A table of elastic constant C13, formation energy, Young's modulus and volume per atom for crystals of three elements

This table gathers 7 crystals of three elements and gives the elastic constant C13, formation energy, Young's modulus and volume per atom of each, as PET-OMat-S predicts them in UPET.

```
crystal	C13 (GPa)	formation energy (eV/atom)	Young's modulus (GPa)	volume per atom (Å³)
Mn3Pt2Re3 (P-6m2)	177.4	-0.139	310.23	13.593
Rb5Cd2As3 (I4/mmm)	10.3	-0.174	26.21	34.811
GaAuTe2 (R-3m)	44.1	-0.132	64.83	25.091
SrHfBi6 (P4/mmm)	44.9	-0.113	18.21	30.642
Ga2SiS (I-42d)	40.7	-0.266	93.76	22.289
Zn2SnS3 (P-3m1)	47.5	-0.434	74.34	19.195
Ti6PdPt (P4/mmm)	111.5	-0.393	71.07	16.142
```

The elastic constant C13 ranges from 10.3 GPa for Rb5Cd2As3 up to 177.4 GPa for Mn3Pt2Re3. Where the volume per atom is larger, the elastic constant C13 tends to be lower. The trend does not hold for SrHfBi6 and Ga2SiS. The volume per atom of SrHfBi6 (30.642 Å³) exceeds that of Ga2SiS (22.289 Å³), while the elastic constant C13 of SrHfBi6 (44.9 GPa) is higher than the 40.7 GPa of Ga2SiS.